Calculated distance to the site's neighbours, change in volume per atom and substitution energy for 12 lead-doped crystals. Method PBEsol, program VASP.

```
crystal    crystal structure                                                             defect  mean distance to neighbours (Å)  change in volume (%)  substitution energy (eV)
LaInPd2             P6_3/mmc                                         Pb-doped, cell of 32 atoms                             2.83                   0.4                       0.4
Cu2HgSnS4              I-42m                                         Pb-doped, cell of 32 atoms                             2.58                   1.0                       0.9
AlIn2Sb3               I-4m2                                         Pb-doped, cell of 30 atoms                             2.97                   2.6                       0.9
GaInSbP                 P3m1                                         Pb-doped, cell of 36 atoms                             2.77                   1.1                       1.0
RuSb2                   Pnnm                                         Pb-doped, cell of 24 atoms                             2.92                   0.8                       1.2
GaInP2                   R3m                                         Pb-doped, cell of 32 atoms                             2.62                   1.5                       1.6
Sc3InN4               I4/mmm                                         Pb-doped, cell of 32 atoms                             2.35                   1.5                       2.3
NaBr               rock salt                                         Pb-doped, cell of 32 atoms                             3.13                   3.4                       3.8
HfSiS                 P4/nmm  Pb-doped, −1% biaxial strain in the (001) plane, cell of 24 atoms                             2.84                   2.7                       5.1
Sc3AlN4               I4/mmm                                         Pb-doped, cell of 32 atoms                             2.36                   3.6                       5.2
ZrHfCN                   R3m                                         Pb-doped, cell of 28 atoms                             2.47                   2.8                       7.6
YNbO4                   P2/c                                         Pb-doped, cell of 24 atoms                             2.42                   2.0                       7.9
```

Of all entries, Pb-doped Sc3AlN4 has the largest change in volume per atom and Pb-doped LaInPd2 the smallest (3.6 % and 0.4 %). Where the substitution energy is higher, the change in volume per atom is mostly larger too. Counterexample: substitution energy of Pb-doped YNbO4 is higher than that of Pb-doped NaBr (7.9 eV, 3.8 eV), yet the change in volume per atom of Pb-doped YNbO4 is smaller (2.0 %, 3.4 %). Reference for the defect energies is the pure elements, with which atoms are exchanged. All defects are neutral.